**Density of states near the Fermi level and formation energy of crystals of space group Pmn2_1 that contain boron from calculation**

Using VASP with PBEsol, we calculated the density of states near the Fermi level and formation energy of 19 crystals of space group Pmn2_1 that contain boron, and the results are collected in the table. Mean atomic mass is not a calculated result but follows from the chemical formula.

| crystal | DOS within 0.2 eV of the Fermi level (states/eV per atom) | formation energy (eV/atom) | mean atomic mass (u) |
|---|---|---|---|
| CdGeB2C | 0.190 | 0.553 | 43.7 |
| ZnGeB2C | 0.155 | 0.471 | 34.3 |
| HgSiB2C | 0.116 | 0.431 | 52.5 |
| ZnSiB2C | 0.112 | 0.422 | 25.4 |
| MgGeB2C | 0.193 | 0.349 | 26.1 |
| NiAuB | 0.182 | 0.126 | 88.8 |
| GaBSbN | 0.101 | 0.010 | 54.1 |
| ZnNiB | 0.339 | 0.007 | 45.0 |
| Mn2GeB | 0.702 | −0.081 | 48.3 |
| Mn2GaB | 0.580 | −0.082 | 47.6 |
| Mn2AlB | 0.785 | −0.110 | 36.9 |
| CoPtB2 | 0.402 | −0.222 | 68.9 |
| Mn2SiB | 0.547 | −0.297 | 37.2 |
| CoNiB2 | 0.453 | −0.394 | 34.8 |
| FeCoB2 | 0.637 | −0.451 | 34.1 |
| CrCoB2 | 0.860 | −0.452 | 33.1 |
| ScVB2 | 0.659 | −0.607 | 29.4 |
| HfVB2 | 0.415 | −0.760 | 62.8 |
| HfTiB2 | 0.511 | −0.807 | 62.0 |

Crystals with a higher formation energy mostly have a lower density of states near the Fermi level, though there are exceptions. Mn2GeB and HfVB2 run against this tendency: Mn2GeB has the higher formation energy of the two (−0.081 eV/atom against −0.760 eV/atom), yet its density of states near the Fermi level is higher (0.702 states/eV per atom against 0.415 states/eV per atom).

At 0.553 eV/atom, the formation energy of CdGeB2C is the highest listed. HfTiB2 sits at the other end with −0.807 eV/atom. The 5 crystals that contain carbon have a mean formation energy of 0.445 eV/atom, the others one of −0.294 eV/atom.